# Crystals of three elements and their computed band gap, elastic constant C11 and volume per atom

The table below lists band gap, elastic constant C11 and volume per atom for 10 crystals of three elements, all calculated with PBE+U in SIESTA.

\begin{tabular}{lrrrr}
\hline
crystal & structure & band gap (eV) & C11 (GPa) & volume per atom (Å³) \\
\hline
HfNF & half-Heusler & 3.846 & 474.01 & 11.63 \\
SrHfO3 & cubic perovskite & 3.672 & 345.40 & 14.24 \\
MgTiO3 & cubic perovskite & 1.510 & 332.55 & 11.52 \\
ZrZnF6 & Fm-3m & 6.495 & 201.02 & 16.66 \\
CdCO3 & R-3c & 2.727 & 184.21 & 11.93 \\
TiSiO4 & F-43m & 4.061 & 127.52 & 21.35 \\
CsCdF3 & cubic perovskite & 3.349 & 116.90 & 18.42 \\
CsMnF3 & cubic perovskite & 3.576 & 114.88 & 16.69 \\
CsMgF3 & cubic perovskite & 6.688 & 106.31 & 15.24 \\
CsCaF3 & cubic perovskite & 6.998 & 104.38 & 18.81 \\
\hline
\end{tabular}

The volume per atom and the elastic constant C11 tend to move in opposite directions: where the volume per atom is larger, the elastic constant C11 is mostly lower. The tendency does not hold for TiSiO4 compared with CsMgF3. Although the volume per atom of TiSiO4 is larger, at 21.35 Å³ against 15.24 Å³, its elastic constant C11 of 127.52 GPa is higher than the 106.31 GPa of CsMgF3.

For the elastic constant C11, the extremes are HfNF (474.01 GPa) and CsCaF3 (104.38 GPa). Averaged over the 4 crystals that contain caesium, the elastic constant C11 is 110.62 GPa, compared with 277.45 GPa for the rest.